## Point defects in crystals that contain molybdenum compared by maximum atomic spin moment and maximum atomic orbital moment

The table below gives the maximum atomic spin moment and maximum atomic orbital moment of 7 point defects in crystals that contain molybdenum, calculated with PBEsol+SOC in VASP 6.6.1. Keep in mind that the structures were not relaxed with the same method: the relaxation was done with r2SCAN.

| crystal | crystal structure | defect | max. spin moment of an atom (μB) | max. orbital moment of an atom (μB) |
|---|---|---|---|---|
| Zn3MoN4 | Pmn2_1 | C-doped, cell of 32 atoms | 0.204 | 0.001 |
| SrMoO4 | I4_1/a | Ti-doped, cell of 24 atoms | 0.522 | 0.005 |
| ZnMoO4 | P2/c | Cu-doped, cell of 24 atoms | 0.582 | 0.108 |
| MgMoO4 | C2/m | Cu-doped, cell of 24 atoms | 0.616 | 0.104 |
| MoB2 | P6/mmm | Cr-doped, cell of 24 atoms | 1.626 | 0.003 |
| MoBiF6 | R-3 | Sb-doped, cell of 32 atoms | 2.503 | 0.112 |
| NiMoO4 | P2/c | Fe-doped, cell of 24 atoms | 3.729 | 0.143 |

Of all the crystals listed, Fe-doped NiMoO4 has the largest maximum atomic spin moment (3.729 μB) and C-doped Zn3MoN4 the smallest (0.204 μB). You will see that maximum atomic spin moment and maximum atomic orbital moment tend to rise together: where the maximum atomic spin moment is larger, the maximum atomic orbital moment is mostly larger as well. Cr-doped MoB2 and Cu-doped ZnMoO4 run against this: Cr-doped MoB2 has the larger maximum atomic spin moment (1.626 μB against 0.582 μB), yet its maximum atomic orbital moment is smaller (0.003 μB against 0.108 μB).